### Computed maximum zone-centre phonon frequency without LO shift, volume per atom, density and minimum optical phonon frequency of crystals of space group I4mm

Calculated values of the maximum zone-centre phonon frequency without LO shift, volume per atom, density and minimum optical phonon frequency are reported for 14 crystals of space group I4mm. All calculations were performed with MACE at the MACE-MPA-0 level.

```
crystal,"max. phonon at Γ, no LO shift (cm⁻¹)",volume per atom (Å³),density (g/cm³),min. optical phonon at Γ (cm⁻¹)
ZrTiGe2O6,845.00,14.2,4.456,-161.4
SrMgOsO4,828.84,12.9,6.716,-213.9
SrMnOsO4,814.49,13.1,7.177,-174.4
SrSn2PbO6,706.58,14.1,7.390,-142.0
SrCaTiO4,580.66,13.4,4.251,-29.4
CuSnO2,465.75,16.2,5.489,133.2
ScBiTeO2,455.69,18.6,7.396,48.9
TaSbS5,443.20,35.5,3.096,-75.1
Sr3Zr2Te3S4,395.98,31.3,4.233,-27.2
Al2NiPtRu,333.39,13.7,9.909,111.0
CoPdPt,214.99,14.2,14.054,102.9
W4Mo3,206.94,16.3,14.926,27.3
ZrTaCu,157.12,17.6,10.536,91.4
In4BiSb3,140.02,31.3,6.854,32.3
```

Among the crystals listed, CuSnO2 exhibits the highest minimum optical phonon frequency, at 133.2 cm⁻¹, while SrMgOsO4 exhibits the lowest, at -213.9 cm⁻¹. A higher maximum zone-centre phonon frequency without LO shift is generally accompanied by a lower minimum optical phonon frequency, although the trend is not strict. One counterexample is found in CuSnO2, whose maximum zone-centre phonon frequency without LO shift is higher than that of W4Mo3 (465.75 cm⁻¹ against 206.94 cm⁻¹) while its minimum optical phonon frequency is higher (133.2 cm⁻¹ against 27.3 cm⁻¹). For the 5 crystals that contain strontium, the minimum optical phonon frequency averages -117.4 cm⁻¹, against 34.5 cm⁻¹ for all other entries. In the table, imaginary phonon frequencies are reported as negative values. Their presence shows that the structure is not stable in the given form.